Calculated values of elastic constant C11, elastic constant C12 and Young's modulus for 11 crystals that contain hafnium are collected in the table. All calculations used PBE and were run in VASP.

<table>
<tr><th>crystal</th><th>structure</th><th>C11 (GPa)</th><th>C12 (GPa)</th><th>Young's modulus (GPa)</th></tr>
<tr><td>HfNbN2</td><td>P-6m2</td><td>530.9</td><td>177.4</td><td>412.54</td></tr>
<tr><td>Hf2CO</td><td>R-3m</td><td>377.1</td><td>137.4</td><td>286.61</td></tr>
<tr><td>HfNiO3</td><td>R-3</td><td>278.6</td><td>159.1</td><td>176.53</td></tr>
<tr><td>Mg2ZrHfO6</td><td>P4/mmm</td><td>255.6</td><td>160.4</td><td>190.04</td></tr>
<tr><td>Ba2HfPbO6</td><td>Fm-3m</td><td>241.4</td><td>74.7</td><td>191.53</td></tr>
<tr><td>HfC</td><td>zinc blende</td><td>173.9</td><td>151.7</td><td>86.48</td></tr>
<tr><td>HfMn</td><td>WC type</td><td>132.2</td><td>91.3</td><td>78.08</td></tr>
<tr><td>K2HfCl6</td><td>Fm-3m</td><td>17.5</td><td>8.5</td><td>14.79</td></tr>
<tr><td>Rb2HfCl6</td><td>Fm-3m</td><td>15.3</td><td>7.2</td><td>13.00</td></tr>
<tr><td>Cs2HfCl6</td><td>Fm-3m</td><td>13.5</td><td>6.2</td><td>11.27</td></tr>
<tr><td>Cs2HfI6</td><td>Fm-3m</td><td>10.3</td><td>5.1</td><td>9.23</td></tr>
</table>

HfNbN2 has the highest Young's modulus in the table, at 412.54 GPa, and Cs2HfI6 the lowest, at 9.23 GPa. Crystals with a higher elastic constant C11 tend to have a higher Young's modulus as well. One departure from this trend concerns HfNiO3 and Ba2HfPbO6. Although the elastic constant C11 of HfNiO3 is higher (278.6 GPa versus 241.4 GPa), its Young's modulus is lower (176.53 GPa versus 191.53 GPa).